Results for point defects in crystals that contain zirconium: density of states near the Fermi level and change in volume per atom

This table collects calculated values of density of states near the Fermi level and change in volume per atom for 10 point defects in crystals that contain zirconium. The calculations used rev-vdW-DF2 as implemented in VASP.

```
crystal,crystal structure,defect,DOS within 0.4 eV of the Fermi level (states/eV per atom),change in volume (%)
ZrMoTe2Se2,P3m1,12.5% Sb,0.483,-0.170
ZrVSe2S2,P-3m1,12.5% As,0.457,-1.598
ZrTaTe4,P-3m1,25% Br,0.541,-2.596
ZrHf3Te4Se4,P3m1,"As-doped, cell of 36 atoms",0.268,-0.565
ZrTe2,CdI2 type,"Hf-doped, cell of 27 atoms",0.342,-0.015
ZrWSb2Cl2,P-6m2,25% Se,0.610,1.561
ZrTeSe,P-6m2,12.5% Sb,0.598,-1.658
ZrPt2Se6,P-3m1,"Ta-doped, cell of 36 atoms",0.267,-0.478
ZrPtSe2S2,P3m1,"Ta-doped, cell of 24 atoms",0.215,-1.569
ZrWTeSe3,P-3m1,25% In,0.302,0.154
```

The change in volume per atom is largest for ZrWSb2Cl2 with 25% Se (1.561 %). It is smallest for ZrTaTe4 with 25% Br (-2.596 %). Within this set, knowing the change in volume per atom of a crystal says little about its density of states near the Fermi level. ZrVSe2S2 with 12.5% As and Ta-doped ZrPtSe2S2 have nearly the same change in volume per atom, -1.598 % and -1.569 %. Their densities of states near the Fermi level differ clearly, at 0.457 states/eV per atom and 0.215 states/eV per atom.